## Point defects in crystals that contain antimony: distance to the site's neighbours and change in volume per atom

The table lists the distance to the site's neighbours and change in volume per atom of 11 point defects in crystals that contain antimony, calculated with PET-OMat-S in UPET 0.3.1.

```
crystal,crystal structure,defect,mean distance to neighbours (Å),change in volume (%)
Ga4In2Sb5As,Pm,"Pb-doped, cell of 24 atoms",2.916,1.311
InSb,zinc blende,25% Hg,2.843,-1.192
TaNb3Sb2As2,Pmm2,16.7% W,2.751,-1.088
KCdSb,P4/nmm,"Ge-doped, cell of 24 atoms",2.840,-1.655
Mg6CuSb,Amm2,16.7% Cd,3.116,-2.098
TaRuSb,half-Heusler,"Ir-doped, cell of 24 atoms",2.710,0.334
Ga3InSb4,P-43m,"Cd-doped, cell of 32 atoms",2.794,-0.460
Al2GaSb3,P3m1,5.56% Zn,2.654,-0.167
K2TaSbO6,P4/mmm,8.33% N,2.036,1.185
Li3Sb,Fm-3m,4.17% Pb,2.943,4.570
Ga4In2SbAs5,P3m1,6.67% Si,2.443,-0.623
```

There is no obvious connection here between the distance to the site's neighbours and the change in volume per atom. A mean distance to the site's neighbours of 2.499 Å is found for the 3 crystals that contain tantalum, against 2.819 Å for all other entries.